Maximum atomic spin moment and gap between filled and empty levels for a set of point defects in crystals that contain lithium

We calculated the maximum atomic spin moment and gap between filled and empty levels of 9 point defects in crystals that contain lithium with HSE06. The calculations used VASP 6.6.1. The table gives the results. We used structures relaxed with PBEsol.

| crystal | crystal structure | defect | max. spin moment of an atom (μB) | gap between filled and empty levels (eV) |
|---|---|---|---|---|
| LiHC2O2 | P-1 | N-doped, cell of 36 atoms | 0.30 | 2.0 |
| K3Li3AsP | R3m | Sn-doped, cell of 32 atoms | 0.41 | 0.6 |
| Li2AlGaO4 | C222_1 | 25% Ti | 0.85 | 1.3 |
| KLiTe | P4/nmm | Ni-doped, +1.5% biaxial strain in the (001) plane, cell of 24 atoms | 0.93 | 2.5 |
| Li3N | P6/mmm | Li vacancy (2-fold site), cell of 31 atoms | 0.36 | 0.6 |
| Li2AlFeO4 | Pmn2_1 | S-doped, cell of 32 atoms | 4.15 | 3.4 |
| Li5AgCl6 | P-3m1 | Se-doped, cell of 48 atoms | 0.50 | 0.0 |
| Li3P | P6_3/mmc | Cd-doped, +2% biaxial strain in the (0001) plane, cell of 72 atoms | 0.07 | 0.0 |
| Cs2LiIrC6N6 | Fm-3m | Cs vacancy, cell of 31 atoms | 0.27 | 0.0 |

On average, the gap between filled and empty levels is 2.2 eV for the 3 crystals that contain oxygen. For the rest, it is 0.6 eV. Gap between filled and empty levels and maximum atomic spin moment mostly rise together. A larger gap between filled and empty levels usually comes with a larger maximum atomic spin moment. An exception is N-doped LiHC2O2. Its gap between filled and empty levels of 2.0 eV is larger than the 0.0 eV of Se-doped Li5AgCl6. Its maximum atomic spin moment of 0.30 μB is smaller than the 0.50 μB of Se-doped Li5AgCl6.